For 15 crystals that contain aluminium, the volume per atom, density of states near the Fermi level and density were calculated with PBE, using VASP 6.6.1, and are given below.

\begin{tabular}{lrrr}
\hline
crystal & volume per atom (Å³) & DOS within 0.2 eV of the Fermi level (states/eV per atom) & density (g/cm³) \\
\hline
MnAl2B6 (R-3m) & 8.10 & 0.342 & 3.959 \\
ZrHfAlN3 (P3m1) & 10.90 & 0.159 & 8.599 \\
AlCo3 (Cu3Au type) & 11.41 & 1.561 & 7.417 \\
AlRuBi2O6 (Pmm2) & 12.33 & 0.266 & 8.645 \\
Ti2Al3Co3 (P-4m2) & 13.33 & 0.995 & 5.505 \\
Ta5Al2C3 (R-3m) & 13.83 & 0.197 & 11.943 \\
TiAlCuRh (P4mm) & 14.16 & 0.780 & 7.075 \\
TiAlRhIr (P4mm) & 14.48 & 0.801 & 10.608 \\
Al2CuPt (P4mm) & 14.61 & 0.255 & 8.884 \\
Ti2NbAl3Co2 (Pmm2) & 14.64 & 0.865 & 5.492 \\
Ti6AlInC2 (P4/mmm) & 14.95 & 0.648 & 5.032 \\
Al7Ag (R-3m) & 16.63 & 0.386 & 3.703 \\
Sc2AlAg5 (R-3m) & 18.39 & 0.609 & 7.408 \\
PrAl2Ga2 (I4/mmm) & 20.05 & 1.103 & 5.538 \\
BaAlCdSi2 (P3m1) & 26.09 & 0.467 & 4.237 \\
\hline
\end{tabular}

The density of states near the Fermi level ranged from 0.159 states/eV per atom for ZrHfAlN3 to 1.561 states/eV per atom for AlCo3. Sorting the crystals by density did not bring the densities of states near the Fermi level into any clear order. Similar densities did not mean similar densities of states near the Fermi level. AlCo3 and Sc2AlAg5 had densities of 7.417 g/cm³ and 7.408 g/cm³ but densities of states near the Fermi level of 1.561 states/eV per atom and 0.609 states/eV per atom. Splitting the table into the 3 crystals that contain cobalt and the rest gave mean densities of states near the Fermi level of 1.140 states/eV per atom and 0.501 states/eV per atom.